The table below lists elastic constant C12, mean nearest-neighbour distance and elastic constant C44 for 10 crystals of space group I-4m2 that contain oxygen, calculated with SevenNet-l3i5+D3(BJ) in SevenNet.

```
crystal     C12 (GPa)  mean nearest-neighbour distance (Å)  C44 (GPa)
HfSi2SnO8          65                                1.715         89
SiGeSn2O8          71                                1.767         76
Zr2SiGeO8          74                                1.771         80
ZrHfSiGeO8         75                                1.769         83
ZrHfGe2O8          78                                1.819         81
Hf2SiGeO8          80                                1.764         88
NbInSiGeO8         82                                1.770         59
LuNbSi2O8          90                                1.718         88
Hf2SiSnO8          91                                1.849         47
ScTaO4            101                                2.001         27
```

Among these crystals the mean nearest-neighbour distance is largest for ScTaO4 (2.001 Å) and smallest for HfSi2SnO8 (1.715 Å). As a tendency, the crystals whose mean nearest-neighbour distance is larger show a lower elastic constant C44. One departure from this concerns ZrHfGe2O8 and SiGeSn2O8. Although the mean nearest-neighbour distance of ZrHfGe2O8 is larger, at 1.819 Å against 1.767 Å, its elastic constant C44 is higher, at 81 GPa against 76 GPa.